**Summary of volume per atom, formation energy and density for crystals of space group Imm2 that contain sulfur**

Calculated values of volume per atom, formation energy and density are given below for 8 crystals of space group Imm2 that contain sulfur. All calculations used PET-OMAD-S and were run in UPET.

| crystal | volume per atom (Å³) | formation energy (eV/atom) | density (g/cm³) |
|---|---|---|---|
| Cd2HgSe2S | 27.163 | -0.4476 | 6.3 |
| Cd2HgSeS2 | 26.003 | -0.4687 | 6.1 |
| Cd5TeSe2S2 | 27.761 | -0.5409 | 5.5 |
| Cd3Se2S | 26.953 | -0.5853 | 5.4 |
| Na2Sb2SeS3 | 22.369 | -0.6482 | 4.3 |
| Na2BiSbSeS3 | 23.071 | -0.6841 | 5.0 |
| TaNbCS | 13.117 | -0.7565 | 10.1 |
| Sc2GeTeSeS2 | 22.732 | -1.1814 | 4.5 |

A higher formation energy tends to go with a larger volume per atom, although not in every case. Compare Cd2HgSe2S with Cd5TeSe2S2: formation energy -0.4476 eV/atom against -0.5409 eV/atom, volume per atom 27.163 Å³ against 27.761 Å³. Here the higher formation energy comes with a smaller volume per atom, contrary to the tendency. Averaged over the 4 crystals that contain cadmium, the volume per atom is 26.970 Å³. For the others the mean is 20.322 Å³.

It should be borne in mind that some of these crystals exist only on paper, and the calculations do not establish whether all of them can be made.